# Table of density, mean nearest-neighbour distance and band gap for crystals of space group C2

The density, mean nearest-neighbour distance and band gap of 10 crystals of space group C2 were calculated with PBEsol in VASP and are tabulated below. The mean atomic mass follows directly from the composition and is not a result of the calculations.

```
crystal        density (g/cm³)  mean atomic mass (u)  mean nearest-neighbour distance (Å)  band gap (eV)
AlIn3Hg2Te8              6.265                 128.1                               2.7502            0.6
Hf6Ta2Si2GeC            13.037                 131.1                               2.6026            0.0
VInAs                    7.582                  80.2                               2.5657            0.0
CdHg2Se3                 8.203                 125.1                               2.5505            0.6
Ti2GaSeS2                5.263                  51.4                               2.4682            0.0
Al3Ga2As5                4.327                  59.5                               2.4555            1.3
ZnCu2SnSe2S2             5.265                  66.7                               2.3338            0.0
Zn2Cu2SiSn3P8            4.488                  55.6                               2.3143            0.0
TaCrP8                   5.068                  48.1                               2.2319            0.0
RbK3Ta4O12               5.842                  55.9                               2.0673            3.6
```

The mean atomic mass broadly follows the mean nearest-neighbour distance: crystals whose mean nearest-neighbour distance is larger mostly have a higher mean atomic mass. Although the mean nearest-neighbour distance of Ti2GaSeS2 is larger than that of ZnCu2SnSe2S2 (2.4682 Å against 2.3338 Å), its mean atomic mass is lower (51.4 u against 66.7 u). Of the crystals listed, AlIn3Hg2Te8 has the largest mean nearest-neighbour distance (2.7502 Å) and RbK3Ta4O12 the smallest mean nearest-neighbour distance (2.0673 Å).

The calculations do not establish whether all of these crystals can be made, and some of them exist only on paper.